## Drude plasma energy and Young's modulus in a set of crystals that contain lithium

The Drude plasma energy and Young's modulus tabulated here were calculated for 10 crystals that contain lithium. The calculations used PBEsol and were run in GPAW.

```
crystal  structure  Drude plasma energy (eV)  Young's modulus (GPa)
Li2AlAg      F-43m                      7.61                  77.86
Li2Pt       P6/mmm                      5.81                  84.41
LiAlAg2    Heusler                      8.40                  97.85
Li2AlRh      F-43m                      6.50                 102.29
LiPd     CsCl type                      7.04                  81.16
LiGa2Pt    Heusler                      7.14                 103.18
LiGa2Ir    Heusler                      7.39                 121.06
LiAl2Ir    Heusler                      7.08                 174.95
LiIn2Pt    Heusler                      7.02                  95.33
Li2InAg      F-43m                      7.44                  57.69
```

In this table the Drude plasma energy and the Young's modulus vary without any obvious connection to one another. At 174.95 GPa, the Young's modulus of LiAl2Ir exceeds that of every other entry, and at 57.69 GPa, the Young's modulus of Li2InAg is below all the rest. A near match in Drude plasma energy, 7.39 eV for LiGa2Ir and 7.44 eV for Li2InAg, does not carry over to the Young's modulus, which is 121.06 GPa and 57.69 GPa respectively.